Volume per atom and elastic constant C44 computed for crystals of the CsCl type that contain indium

I calculated the volume per atom and elastic constant C44 of 6 crystals of the CsCl type that contain indium with LDA, using GPAW, and the values are collected in the table below. Keep in mind that volumes from LDA tend to be a little smaller than measured ones, which makes the densities slightly too high.

| crystal | volume per atom (Å³) | C44 (GPa) |
|---|---|---|
| InNi | 14.313 | 76 |
| InPd | 16.613 | 58 |
| YIn | 24.453 | 54 |
| LiIn | 17.822 | 45 |
| CaIn | 26.025 | 44 |
| LaIn | 28.539 | 41 |

Of all the crystals here, LaIn has the largest volume per atom, 28.539 Å³, and InNi the smallest volume per atom, 14.313 Å³. There is a loose tendency for crystals with a larger volume per atom to have a lower elastic constant C44. I'd point out YIn and LiIn as a counterexample. YIn has a volume per atom of 24.453 Å³ and LiIn one of 17.822 Å³, while their elastic constants C44 are 54 GPa and 45 GPa, so the elastic constant C44 of YIn is higher.